## Fermi velocities for a set of crystals that contain cobalt

Calculations with revTPSS in VASP gave the Fermi velocities of 16 crystals that contain cobalt, which are collected in this table. All crystals were taken in structures that had already been relaxed with PBEsol. The mean atomic mass was taken from the formula and was not calculated.

```
crystal   structure  mean Fermi velocity (×10⁵ m/s)  mean atomic mass (u)
Al3Co          Imm2                           4.548                  35.0
AlCoAg2        P3m1                           4.450                  75.4
TiCo           R-3m                           3.792                  53.4
Co2RhRu        P3m1                           3.643                  80.5
CoPd        WC type                           3.580                  82.7
CoNi           R-3m                           3.552                  58.8
CoNiPt         P3m1                           3.492                 104.2
FeCo3          Cmmm                           3.357                  58.2
Fe2CoNi      P4/mmm                           3.313                  57.3
CoNiPd         P3m1                           3.191                  74.7
FeCo2Pt        P2/m                           3.148                  92.2
MnCoNiGe      F-43m                           3.048                  61.3
CoCu3          Imm2                           2.931                  62.4
MnFeCoNi       Pmmm                           2.784                  57.1
VCo2      CdI2 type                           2.509                  56.3
CoNi      CsCl type                           2.305                  58.8
```

The Fermi velocities did not follow the mean atomic masses in any clear way.